Collected here are the mean nearest-neighbour distance and Debye temperature of 14 crystals that contain cadmium. None of the values is taken from experiment, since each was obtained in a bond-order calculation with LAMMPS 22 Jul 2025.

```json
[
  {"crystal": "Cd6TeSe5", "structure": "R3", "mean nearest-neighbour distance (Å)": 2.63, "elastic Debye temperature (K)": 180},
  {"crystal": "Zn3CdTe4", "structure": "P-43m", "mean nearest-neighbour distance (Å)": 2.64, "elastic Debye temperature (K)": 200},
  {"crystal": "ZnCdTe2", "structure": "R3m", "mean nearest-neighbour distance (Å)": 2.66, "elastic Debye temperature (K)": 191},
  {"crystal": "CdSe", "structure": "zinc blende", "mean nearest-neighbour distance (Å)": 2.62, "elastic Debye temperature (K)": 198},
  {"crystal": "ZnCdTe2", "structure": "I-42d", "mean nearest-neighbour distance (Å)": 2.67, "elastic Debye temperature (K)": 198},
  {"crystal": "Zn5CdTe6", "structure": "P31m", "mean nearest-neighbour distance (Å)": 2.62, "elastic Debye temperature (K)": 209},
  {"crystal": "Zn2CdTe3", "structure": "C222_1", "mean nearest-neighbour distance (Å)": 2.65, "elastic Debye temperature (K)": 201},
  {"crystal": "ZnCd7Te8", "structure": "P3m1", "mean nearest-neighbour distance (Å)": 2.75, "elastic Debye temperature (K)": 176},
  {"crystal": "CdTe", "structure": "zinc blende", "mean nearest-neighbour distance (Å)": 2.81, "elastic Debye temperature (K)": 169},
  {"crystal": "ZnCd3Te4", "structure": "P-43m", "mean nearest-neighbour distance (Å)": 2.71, "elastic Debye temperature (K)": 184},
  {"crystal": "Cd5Te4Se", "structure": "R3m", "mean nearest-neighbour distance (Å)": 2.74, "elastic Debye temperature (K)": 177},
  {"crystal": "Cd4Te3Se", "structure": "P-43m", "mean nearest-neighbour distance (Å)": 2.71, "elastic Debye temperature (K)": 182},
  {"crystal": "CdTe", "structure": "wurtzite", "mean nearest-neighbour distance (Å)": 2.81, "elastic Debye temperature (K)": 169},
  {"crystal": "Cd2TeSe", "structure": "R3m", "mean nearest-neighbour distance (Å)": 2.66, "elastic Debye temperature (K)": 185}
]
```

The mean Debye temperature amounts to 194 K among the 7 crystals that contain zinc and to 180 K among the remaining ones. A general tendency emerges from the data, in that a smaller mean nearest-neighbour distance is usually found in crystals with a higher Debye temperature. An exception to the trend appears when ZnCdTe2 (I-42d) is compared with Cd6TeSe5. The Debye temperature of ZnCdTe2 (I-42d), 198 K, is higher than that of Cd6TeSe5, 180 K, and still its mean nearest-neighbour distance is larger, 2.67 Å against 2.63 Å.